Crystals that contain selenium: volume per atom and density

VASP was used with PBE+D3(BJ) to calculate volume per atom and density. The calculations cover 7 crystals that contain selenium. The table below gives the results. The mean atomic mass is fixed by the composition. The calculations play no part in it.

```
crystal,structure,mean atomic mass (u),volume per atom (Å³),density (g/cm³)
SeO3,C2/m,31.7,12.1,4.3
GeSnSe2S2,Cm,68.9,22.5,5.1
VSnSe4,P2/m,80.9,22.4,6.0
NbMoSe3S,P3m1,76.3,19.8,6.4
ReMo3Se3S5,Cm,72.6,18.0,6.7
ReMoSe4,Pmma,99.7,19.5,8.5
NbW3Te6Se2,Pm,130.7,23.7,9.2
```

Crystals with a higher density mostly have a higher mean atomic mass as well. ReMo3Se3S5 and VSnSe4 are an example of an exception. Although the density of ReMo3Se3S5 is higher, at 6.7 g/cm³ against 6.0 g/cm³, its mean atomic mass is lower, at 72.6 u against 80.9 u. More room per atom explains why VSnSe4 is less dense than ReMo3Se3S5. The volume per atom is 22.4 Å³ for VSnSe4 and 18.0 Å³ for ReMo3Se3S5. This outweighs the heavier atoms of VSnSe4. The density is highest for NbW3Te6Se2 (9.2 g/cm³) and lowest for SeO3 (4.3 g/cm³).